# The elastic constant C11 and Debye temperature of crystals of 5 elements

Below are 20 crystals of 5 elements. For each, the elastic constant C11 and Debye temperature were calculated. The calculations used PBE in the unnamed code.

<table>
<tr><th>crystal</th><th>C11 (GPa)</th><th>elastic Debye temperature (K)</th></tr>
<tr><td>MgZnSiGeO6 (R3)</td><td>369.86</td><td>647.9</td></tr>
<tr><td>Zn4SiGeSn2O12 (R3)</td><td>341.80</td><td>568.3</td></tr>
<tr><td>ZrHfSiGeO8 (I-4)</td><td>394.30</td><td>560.3</td></tr>
<tr><td>BaSrHfTiO6 (F-43m)</td><td>302.10</td><td>528.6</td></tr>
<tr><td>Sr2MgNb2PbO9 (P-3m1)</td><td>239.25</td><td>488.1</td></tr>
<tr><td>ScAlGaBiO6 (R3)</td><td>287.93</td><td>485.6</td></tr>
<tr><td>MgTiGeSnO6 (R3)</td><td>230.63</td><td>483.0</td></tr>
<tr><td>HfTiAlCuO6 (R3)</td><td>305.74</td><td>474.5</td></tr>
<tr><td>YScAlBiO6 (R3)</td><td>264.50</td><td>457.4</td></tr>
<tr><td>BaNaTiBiO6 (F-43m)</td><td>259.06</td><td>451.7</td></tr>
<tr><td>NaLiTaNbO6 (R3)</td><td>184.26</td><td>451.6</td></tr>
<tr><td>LuScAlBiO6 (R3)</td><td>272.77</td><td>434.3</td></tr>
<tr><td>BaSr2MgGe2O8 (P-3m1)</td><td>149.00</td><td>433.8</td></tr>
<tr><td>ZrHfTiGeO8 (I-4)</td><td>373.84</td><td>432.0</td></tr>
<tr><td>LaScAlBiO6 (R3)</td><td>238.23</td><td>380.8</td></tr>
<tr><td>ZnBe2Cd3Se5S (P3m1)</td><td>74.53</td><td>238.4</td></tr>
<tr><td>Zn3Cd3TeSe3S2 (P31m)</td><td>74.46</td><td>220.0</td></tr>
<tr><td>CsInWMoO8 (P3m1)</td><td>68.00</td><td>213.0</td></tr>
<tr><td>CsYWMoO8 (P3m1)</td><td>58.04</td><td>206.3</td></tr>
<tr><td>Zn3Hg3TeSe3S2 (P31m)</td><td>70.53</td><td>189.2</td></tr>
</table>

The elastic constant C11 is highest for ZrHfSiGeO8 and lowest for CsYWMoO8. The values are 394.30 GPa and 58.04 GPa. Where the elastic constant C11 is higher, the Debye temperature is mostly higher too.

Check ZrHfTiGeO8 and Sr2MgNb2PbO9 for yourself. ZrHfTiGeO8 has the higher elastic constant C11 (373.84 GPa, against 239.25 GPa for Sr2MgNb2PbO9), yet its Debye temperature (432.0 K) is lower than that of Sr2MgNb2PbO9 (488.1 K). MgZnSiGeO6 and ZrHfTiGeO8 have nearly the same elastic constant C11, 369.86 GPa and 373.84 GPa. Their Debye temperature differs clearly, 647.9 K against 432.0 K. Averaged over the 3 crystals that contain selenium, the elastic constant C11 is 73.17 GPa. Averaged over the others, it is 255.25 GPa.